# Films with (100) faces that contain carbon compared by work function and mean nearest-neighbour distance

The table below lists 11 films with (100) faces that contain carbon with their work function and mean nearest-neighbour distance, all calculated with r2SCAN in VASP 6.6.1.

```
crystal         crystal structure    film  work function (eV)  mean nearest-neighbour distance (Å)
YC2(100)                   I4/mmm   9.1 Å               3.057                               1.6838
Nb2C(100)                    Pnma  21.7 Å               3.241                               2.1629
Nb3MoCN2(100)                I4mm   6.5 Å               3.511                               2.0940
YNi2B2C(100)               I4/mmm   3.5 Å               4.285                               1.7976
Ta2W2CN3(100)                Imm2   4.4 Å               4.295                               2.0731
Mo2SiC(100)                Pmn2_1   6.0 Å               4.476                               2.0889
Si7C(100)                    C2/m  11.2 Å               4.489                               2.0926
SiC(100)                     C2/m   5.0 Å               4.517                               1.6876
LuNi2B2C(100)              I4/mmm   3.4 Å               4.566                               1.7965
Si2GeSnC2(100)              I-4m2   5.2 Å               5.077                               2.0142
Si3GeC2(100)                I-4m2   4.9 Å               5.077                               1.9476
```

The 5 crystals that contain silicon have a mean work function of 4.727 eV, compared with 3.826 eV for the others. The work function and the mean nearest-neighbour distance appear unrelated in this table, at least in any clear way.